**Films that contain sulfur: surface energy and mean nearest-neighbour distance**

We calculated the surface energy and mean nearest-neighbour distance of 8 films that contain sulfur with MACE-MPA-0, using MACE 0.3.16. The table collects the results.

```
crystal,crystal structure,film,surface energy (J/m²),mean nearest-neighbour distance (Å)
FeTeS(010),Pmn2_1,9.6 Å,0.7,2.31
TlBiS2(11-20),R-3m,6.2 Å,0.5,2.88
La2NiS4(100),I4/mmm,11.7 Å,0.4,2.54
Zn5TeSe2S2(11-20),R3m,6.1 Å,0.3,2.38
Sc4Se2SO3(100),C2,4.4 Å,0.3,2.20
SrS3(010),Aea2,16.1 Å,0.2,2.31
Ge3TeSeS(010),Cm,4.0 Å,0.2,2.46
ZnHg2SeS2(11-20),P3m1,8.3 Å,0.1,2.47
```

The surface energy ranges from 0.1 J/m² for ZnHg2SeS2(11-20) up to 0.7 J/m² for FeTeS(010). In this table the mean nearest-neighbour distance and the surface energy show no clear relation. Split the table: 4 crystals contain selenium. Their mean surface energy is 0.2 J/m², against 0.5 J/m² for the rest.